**Maximum shift of a host atom, maximum gap near the Fermi level and maximum atomic spin moment for a set of point defects in crystals that contain aluminium**

Listed here are maximum shift of a host atom, maximum gap near the Fermi level and maximum atomic spin moment for 6 point defects in crystals that contain aluminium. They were obtained from calculations with GPAW at the PBEsol level.

```
crystal  crystal structure                                      defect  max. shift of a host atom (Å)  max. gap near the Fermi level (eV)  max. spin moment of an atom (μB)
Al2SeS                   –  Al-on-Se antisite, sheet, cell of 36 atoms                            0.4                                0.95                             0.061
Al3GaP4              P-43m            P interstitial, cell of 33 atoms                            1.1                                0.34                             0.107
AlF3                  Cmcm  Al vacancy (site 2 of 2), cell of 23 atoms                            0.4                                6.67                             0.380
YAl3O6                  R3  Al vacancy (site 2 of 3), cell of 39 atoms                            0.3                                4.75                             0.229
Al2B3N5                 C2   B vacancy (site 2 of 2), cell of 29 atoms                            0.3                                2.26                             0.232
Al2AsP                 R3m                 P vacancy, cell of 27 atoms                            0.6                                0.91                             0.055
```

The largest maximum atomic spin moment in the table belongs to the Al vacancy in AlF3 (0.380 μB), the smallest to the P vacancy in Al2AsP (0.055 μB). Crystals with a larger maximum gap near the Fermi level tend to have a larger maximum atomic spin moment as well, though not in every case. The Al-on-Se antisite in Al2SeS and the P interstitial in Al3GaP4 do not follow this tendency. The Al-on-Se antisite in Al2SeS has the larger maximum gap near the Fermi level (0.95 eV against 0.34 eV), but its maximum atomic spin moment (0.061 μB) is smaller than that of the P interstitial in Al3GaP4 (0.107 μB).